The table below lists the net spin moment per atom, surface energy and density of states near the Fermi level of 16 films with (001) faces, all calculated with PBE in the unnamed code.

```
crystal       crystal structure    film  net moment per atom (μB)  surface energy (J/m²)  DOS within 0.2 eV of the Fermi level (states/eV per atom)
MnFe6(001)                 C2/m   5.6 Å                     2.404                    2.9                                                      1.722
Fe(001)                     bcc  18.4 Å                     2.360                    2.6                                                      1.067
FeNi(001)                  Cccm   8.7 Å                     1.737                    2.3                                                      0.999
Mn2AlSb(001)               P2_1   4.9 Å                     1.544                    0.9                                                      0.611
Cr3Te4(001)                C2/m  12.3 Å                     1.431                    0.8                                                      0.452
FeNi2(001)               I4/mmm   5.3 Å                     1.385                    2.1                                                      0.938
Co2Cu(001)                 P2/m  18.5 Å                     1.137                    1.6                                                      1.071
FeGe(001)                 P2_13   4.7 Å                     1.022                    1.1                                                      0.867
Mn2SiGe(001)               P2_1   9.2 Å                     0.862                    1.8                                                      0.720
Mn2Ru3(001)                Immm  13.3 Å                     0.604                    2.7                                                      1.304
FeSb2(001)                 Pnnm   8.3 Å                     0.552                    1.0                                                      0.917
SrRuO3(001)                Pnma   8.4 Å                     0.366                    1.0                                                      0.385
CrCoSi2(001)               P2_1  13.7 Å                     0.335                    2.1                                                      0.654
VO2(001)                   C2/m   6.2 Å                     0.333                    0.4                                                      0.351
TiV3O8(001)                Immm   9.8 Å                     0.250                    0.4                                                      0.389
GaMo4S8(001)              F-43m  14.7 Å                     0.057                    0.4                                                      0.435
```

There is a general tendency for the density of states near the Fermi level to be higher where the net spin moment per atom is larger. Mn2AlSb(001) goes against this. Its net spin moment per atom is larger than that of Mn2Ru3(001) (1.544 μB against 0.604 μB), yet its density of states near the Fermi level is lower (0.611 states/eV per atom against 1.304 states/eV per atom). The mean net spin moment per atom is 1.577 μB for the 6 crystals that contain iron and 0.692 μB for all the others.